This table collects transverse speed of sound, elastic constant C11 and elastic constant C13 for 7 crystals that contain germanium, each calculated with PET-MAD-S 1.6+D3(BJ) in UPET 0.3.1.

```
crystal              transverse speed of sound (km/s)  C11 (GPa)  C13 (GPa)
Si4GeC5 (I-4m2)                                  6.70        474      128.3
Ti2Pt2SiGe (P-4m2)                               2.69        276      138.6
GePbC2 (P-4m2)                                   3.17        274       91.1
MgGeN2 (P3m1)                                    4.38        266       57.1
Ti2PdPtSiGe (P-4m2)                              2.80        256      128.1
Si2Ge2SnC (P3m1)                                 3.39        170       39.8
SrLi2HfGe2 (P-62m)                               2.77        104       34.4
```

As a rule, the entries with a higher elastic constant C11 are also those with a higher elastic constant C13. Compare Si4GeC5 with Ti2Pt2SiGe. Si4GeC5 has the higher elastic constant C11, 474 GPa against 276 GPa, and still its elastic constant C13 of 128.3 GPa is lower than the 138.6 GPa of Ti2Pt2SiGe. The elastic constant C11 is highest for Si4GeC5 and lowest for SrLi2HfGe2, at 474 GPa and 104 GPa respectively. Similar elastic constants C11 (276 GPa for Ti2Pt2SiGe, 274 GPa for GePbC2) do not bring similar elastic constants C13 here: 138.6 GPa against 91.1 GPa.